Listed below are 12 oxygen vacancies with their outward shift of the neighbours and gap between filled and empty levels. The values were calculated in the unnamed plane-wave code at the PBEsol level.

| crystal | crystal structure | defect | mean outward shift of neighbours (Å) | gap between filled and empty levels (eV) |
|---|---|---|---|---|
| TiSi2O6 | C222 | O vacancy (next to 2 Si), cell of 35 atoms | -0.31 | 3.7 |
| ThSiO4 | I4_1/amd | O vacancy, cell of 35 atoms | -0.19 | 2.9 |
| Mg2ZnCdO4 | P4/mmm | O vacancy (next to 2 Cd and 4 Mg), cell of 31 atoms | -0.09 | 1.2 |
| ScZn3AlO6 | R3m | O vacancy (site 6 of 6), cell of 32 atoms | -0.07 | 0.9 |
| AlGaO3 | C2/m | O vacancy (next to 1 Al and 3 Ga), cell of 29 atoms | -0.05 | 2.6 |
| Ga4InCu3O8 | Pmm2 | O vacancy (site 4 of 4), cell of 31 atoms | -0.02 | 0.0 |
| MgCoGeO4 | Imma | O vacancy (next to 1 Co, 1 Ge and 2 Mg), cell of 27 atoms | -0.02 | 0.2 |
| Cu2PdO4 | I4_1/a | O vacancy, cell of 27 atoms | -0.01 | 0.0 |
| K2NbSbO6 | Pmm2 | O vacancy (site 5 of 5), cell of 39 atoms | 0.00 | 0.0 |
| ZrHf2TiO8 | Pm | O vacancy (next to 1 Ti), cell of 23 atoms | 0.01 | 0.5 |
| Ba2CoO4 | Pnma | O vacancy (5-fold site), cell of 27 atoms | 0.21 | 0.0 |
| HfTiPb2O6 | P4mm | O vacancy (next to 1 Ti), cell of 39 atoms | 0.35 | 0.4 |

Crystals with a larger gap between filled and empty levels mostly had a smaller outward shift of the neighbours. The tendency did not hold for the O vacancy in ZrHf2TiO8 and the O vacancy in Ga4InCu3O8. The O vacancy in ZrHf2TiO8 had a gap between filled and empty levels of 0.5 eV and an outward shift of the neighbours of 0.01 Å, while the O vacancy in Ga4InCu3O8 had 0.0 eV and -0.02 Å, so the larger gap between filled and empty levels came with the larger outward shift of the neighbours. A further exception was found for the O vacancy in HfTiPb2O6 and the O vacancy in Cu2PdO4: the O vacancy in HfTiPb2O6 had the larger gap between filled and empty levels (0.4 eV against 0.0 eV), yet its outward shift of the neighbours was larger than that of the O vacancy in Cu2PdO4 (0.35 Å against -0.01 Å).